**Point defects in crystals that contain arsenic compared by distance to the site's neighbours, substitution energy and change in volume per atom**

The table lists the distance to the site's neighbours, substitution energy and change in volume per atom of 13 point defects in crystals that contain arsenic, calculated with MACE-MPA-0 in MACE.

| crystal | crystal structure | defect | mean distance to neighbours (Å) | substitution energy (eV) | change in volume (%) |
|---|---|---|---|---|---|
| Al4SbAs2P | Pmm2 | S-doped, cell of 32 atoms | 2.4836 | -0.20 | -0.283 |
| Fe2As | P4/nmm | Ni-doped, cell of 24 atoms | 2.5609 | -0.14 | -0.031 |
| ZnIn2SnAs4 | I-42m | P-doped, cell of 32 atoms | 2.5463 | 0.01 | -0.752 |
| Al4SbAsP2 | R3m | Ge-doped, cell of 32 atoms | 2.4686 | 0.40 | -1.129 |
| AlInBAs3 | P3m1 | Hg-doped, cell of 24 atoms | 2.5968 | 0.59 | -0.500 |
| In4SbAs2P | R3m | Si-doped, cell of 32 atoms | 2.5634 | 0.65 | -1.950 |
| ZnGeAs2 | I-42d | Pb-doped, cell of 40 atoms | 2.7018 | 0.83 | 1.734 |
| GaAlAs2 | P3m1 | Zn-doped, cell of 36 atoms | 2.4892 | 0.85 | 0.701 |
| SrAl2InAs | P3m1 | Pb-doped, cell of 30 atoms | 2.8874 | 0.96 | 1.606 |
| AlGaAsP | R3m | Sn-doped, cell of 28 atoms | 2.5874 | 1.00 | 1.164 |
| Al6SbAs4P | Cm | Ge-doped, cell of 24 atoms | 2.5452 | 1.02 | -0.293 |
| Al3Ga4As7 | R3m | Sn-doped, cell of 42 atoms | 2.6375 | 1.14 | 0.721 |
| RbSr3AsSe2 | P4/mmm | Sn-doped, cell of 28 atoms | 3.3690 | 1.59 | 2.072 |

Sn-doped RbSr3AsSe2 has the largest change in volume per atom in the table (2.072 %), and Si-doped In4SbAs2P has the smallest (-1.950 %). Distance to the site's neighbours and change in volume per atom mostly rise together here. Si-doped In4SbAs2P runs against this: its distance to the site's neighbours is larger than that of S-doped Al4SbAs2P (2.5634 Å against 2.4836 Å), but its change in volume per atom is smaller (-1.950 % against -0.283 %). Likewise, Hg-doped AlInBAs3 has a larger distance to the site's neighbours than Zn-doped GaAlAs2 (2.5968 Å against 2.4892 Å), while its change in volume per atom is smaller: -0.500 % against 0.701 %. Mean change in volume per atom: -0.914 % for the 4 crystals that contain antimony, 0.746 % for the rest.